# The change in volume per atom and distance to the site's neighbours of zinc-doped crystals that contain silicon

For 9 zinc-doped crystals that contain silicon, the table gives the change in volume per atom and distance to the site's neighbours as PBEsol calculations in VASP 6.6.1 yield them.

| crystal | crystal structure | defect | change in volume (%) | mean distance to neighbours (Å) |
|---|---|---|---|---|
| IrSi | P2_13 | Zn-doped, cell of 32 atoms | 0.845 | 2.736 |
| NiSi2 | fluorite | Zn-doped, cell of 24 atoms | 3.457 | 2.448 |
| CaNi2Si | P6_3/mmc | Zn-doped, cell of 32 atoms | 0.944 | 2.452 |
| Be4NiSi | F-43m | Zn-doped, cell of 24 atoms | 3.848 | 2.189 |
| CoNi3Si4 | R3 | Zn-doped, cell of 32 atoms | 2.560 | 2.516 |
| NiRuSi2 | P2_1 | Zn-doped, −2% biaxial strain in the (001) plane, cell of 32 atoms | 0.843 | 2.642 |
| Ni8Si3Ge | Pm | Zn-doped, cell of 24 atoms | 1.661 | 2.577 |
| Ni7Si4 | P-6m2 | Zn-doped, cell of 33 atoms | 0.824 | 2.316 |
| Hg6Si2O7 | C2/m | Zn-doped, cell of 30 atoms | −0.491 | 1.926 |

Zn-doped Hg6Si2O7 has the smallest distance to the site's neighbours of the set and Zn-doped IrSi the largest, with 1.926 Å and 2.736 Å. We find no clear connection between the distance to the site's neighbours and the change in volume per atom among these crystals.